For 10 crystals that contain arsenic, the net spin moments per atom were calculated with LAK using VASP, and the results are given below. The crystal structures had been relaxed with PBEsol before these calculations. Unlike the other columns, the mean atomic mass was obtained from the formula alone.

| crystal | structure | mean atomic mass (u) | net moment per atom (μB) |
|---|---|---|---|
| CrW2As2C | Amm2 | 97 | 0.31 |
| SrMn2As2 | P-3m1 | 69 | 0.00 |
| CaMnFeAs2 | I-4m2 | 60 | 1.18 |
| FeAs | Pnma | 65 | 0.00 |
| V3Al3As8 | R3 | 60 | 0.57 |
| MnAs | Pnma | 65 | 1.20 |
| MnCoAs4 | P2/m | 69 | 0.35 |
| MnAlFeAs | P2_1 | 53 | 1.12 |
| EuZn2AsP | P3m1 | 78 | 1.40 |
| MoAs2 | Pa-3 | 82 | 0.72 |

Comparing mean atomic mass with net spin moment per atom for these crystals gave no clear tendency in either direction.